# Computed band gap and electron affinity across sheets that contain bismuth

The table lists the band gap and electron affinity of 11 sheets that contain bismuth. All values were calculated with r2SCAN in VASP.

```
crystal,band gap (eV),electron affinity (eV)
Ge3BiSb5Te12,0.909,4.2
Bi2Sb4Te9,0.922,4.3
Bi2Sb4Te3Se6,0.954,4.7
SnBi2Te4,0.970,4.3
Pb3BiSb5Te12,1.051,4.3
MnBi2Te4,1.104,4.0
BiSbBr2O2,2.099,4.9
BiSbI6,2.572,3.9
BiBrO,2.846,4.8
BiClO,3.188,4.6
BiBr3,3.380,4.1
```

- Of all entries, BiBr3 shows the largest band gap, 3.380 eV. At the other end is Ge3BiSb5Te12, with 0.909 eV.
- In this set, the electron affinity does not follow the band gap.
- Mean band gap: 0.985 eV for the 6 crystals that contain tellurium, 2.817 eV for the others.